# Computed density of states near the Fermi level and work function of films with (010) faces

Listed below are 14 films with (010) faces together with their density of states near the Fermi level and work function. The values come from rev-vdW-DF2 calculations performed in CP2K.

```
crystal,crystal structure,film,DOS within 0.2 eV of the Fermi level (states/eV per atom),work function (eV)
NiSi2P3(010),–,"11 Å, P at the surface",0.41,5.70
TiNi(010),–,"10 Å, Ni at the surface",1.03,4.55
TaNb2Ru4W(010),–,"12 Å, W at the surface",0.87,5.02
ZrTi2N3(010),Immm,8.8 Å,0.49,2.91
NiSi2SbP2(010),–,"11 Å, Sb at the surface",0.43,4.45
NiSi2AsP2(010),–,"11 Å, As at the surface",0.42,5.23
WMo(010),Cmmm,8.9 Å,0.83,4.94
HfTiN2(010),Pmmn,8.8 Å,0.44,2.62
PdSn(010),Pnma,7.9 Å,0.50,4.46
Ti5Ni3Pt2(010),–,"10 Å, Pt at the surface",1.20,4.90
Ti5Co2Ni3(010),–,"10 Å, Co at the surface",1.10,4.44
Ti2SiGe(010),–,"7 Å, Ge at the surface",0.81,4.32
Pt2SiGe(010),Pmc2_1,12.0 Å,0.49,4.87
Ti5Ni3Pd2(010),–,"10 Å, Pd at the surface",1.32,4.77
```

Among the crystals listed, Ti5Ni3Pd2(010) has the highest density of states near the Fermi level, at 1.32 states/eV per atom, while NiSi2P3(010) has the lowest, at 0.41 states/eV per atom. The work functions and densities of states near the Fermi level listed here do not follow each other in any evident way. Although their work functions are almost equal, at 4.94 eV and 4.90 eV, WMo(010) and Ti5Ni3Pt2(010) differ markedly in density of states near the Fermi level: 0.83 states/eV per atom against 1.20 states/eV per atom.